For 8 crystals of space group P4/mmm, the minimum direct gaps were calculated with G0W0@PBE in VASP. The results are given below. Geometries come from a prior relaxation with PBEsol. Unlike the other columns, the mean atomic mass follows from the formula alone.

```
crystal,minimum direct gap (eV),mean atomic mass (u)
Rb2LiBiCl6,2.71,59.96
Rb2TaNbO6,2.91,54.08
KTi2BiO6,3.29,43.98
Sr2TiSnO6,4.06,43.78
Ca2TiSiO6,4.37,25.21
LaYGa2O6,4.52,46.33
Ba2ZrHfO6,4.93,64.04
NaLiBr2,6.94,47.43
```

The minimum direct gap ranges from 2.71 eV for Rb2LiBiCl6 to 6.94 eV for NaLiBr2. In this set, the mean atomic mass does not follow the minimum direct gap in any clear way.